I used SIESTA with optB88-vdW to calculate the effective electron mass, effective hole mass and band gap of 8 crystals that contain lanthanum, and the table lists the results.

```
crystal,structure,electron mass (mₑ),hole mass (mₑ),band gap (eV)
La2ScInO6,R3,0.8,1.96,4.02
LaYO3,P3m1,1.1,1.11,3.99
LaYAl2O6,P-3m1,0.4,1.68,3.43
LaIO,P4/nmm,1.0,0.70,3.18
LaHO,Fddd,0.6,1.14,2.23
La2MgP2Te,P-6m2,0.8,0.54,1.27
La2ZnP2Te,P-6m2,0.6,0.49,1.15
La2CdP2Te,P-6m2,0.6,0.49,1.10
```

Among these crystals, the band gap reaches its maximum of 4.02 eV for La2ScInO6 and its minimum of 1.10 eV for La2CdP2Te. Where one crystal has a larger effective hole mass than another, its band gap is in most cases larger too. The tendency does not hold for LaYAl2O6 and LaYO3. The effective hole mass is 1.68 mₑ for LaYAl2O6 and 1.11 mₑ for LaYO3, so it is larger for LaYAl2O6, whereas the band gap of LaYAl2O6 (3.43 eV) is smaller than that of LaYO3 (3.99 eV). Crystals that contain tellurium, of which there are 3, average 1.17 eV in band gap, while the others average 3.37 eV.